**Computed volume per atom and density for a set of crystals of space group P6/mmm that contain boron**

Listed below are 9 crystals of space group P6/mmm that contain boron and their volume per atom and density, each computed in the unnamed plane-wave code with r2SCAN.

```
crystal   volume per atom (Å³)  density (g/cm³)
MnB2                     7.875              5.4
CeYCo6B4                10.755              8.1
ZrNb3B8                  9.476              6.7
ThIr3B2                 13.926             16.5
LaRh3B2                 13.651              9.5
LuOs3B2                 13.103             16.2
ZrCo3B2                 10.144              7.9
YB2                     12.145              5.0
LuRh3B2                 12.863             10.9
```

The volumes per atom roughly follow the densities, with the larger volumes per atom found mostly among the crystals of higher density. Compare ZrNb3B8 and YB2: the density is higher for ZrNb3B8 (6.7 g/cm³ against 5.0 g/cm³), whereas the volume per atom of ZrNb3B8 is smaller (9.476 Å³ against 12.145 Å³). This does not follow the tendency. Density equals mean atomic mass over volume per atom. When the mass is expressed in u and the volume in Å³, a factor of 1.6605 converts the result to g/cm³. Of the crystals listed, ThIr3B2 has the highest density, 16.5 g/cm³, and YB2 has the lowest density, 5.0 g/cm³.